Calculated distance to the site's neighbours and change in volume per atom for point defects in crystals that contain copper

Entries: 9 point defects in crystals that contain copper. For each, distance to the site's neighbours and change in volume per atom as calculated with EAM (LAMMPS 22 Jul 2025).

```
crystal,crystal structure,defect,mean distance to neighbours (Å),change in volume (%)
CuPt,R-3m,25% Ag,2.68,5.867
Cu3Pd,Cu3Au type,16.7% Au,2.67,5.612
CoCu3,Cmcm,16.7% Au,2.61,5.338
CoCuPt,P3m1,11.1% Ag,2.65,1.927
NiCu8Pt3,Pmmm,12.5% Co,2.54,0.135
Fe2Co3Cu3,P-4m2,8.33% Ni,2.53,-0.046
NiCu6Pt,P4/mmm,"Fe-doped, cell of 32 atoms",2.53,-0.170
CoCu4,C2/m,4.17% Ni,2.54,-0.269
Cu3Pt,Cu3Au type,"Co-doped, cell of 32 atoms",2.53,-0.445
```

Range of change in volume per atom: from −0.445 % for Co-doped Cu3Pt to 5.867 % for CuPt with 25% Ag. Where the distance to the site's neighbours is larger, the change in volume per atom is mostly larger too. Exception: CoCu4 with 4.17% Ni has the larger distance to the site's neighbours (2.54 Å vs 2.53 Å for Fe2Co3Cu3 with 8.33% Ni), but its change in volume per atom is smaller (−0.269 % vs −0.046 %).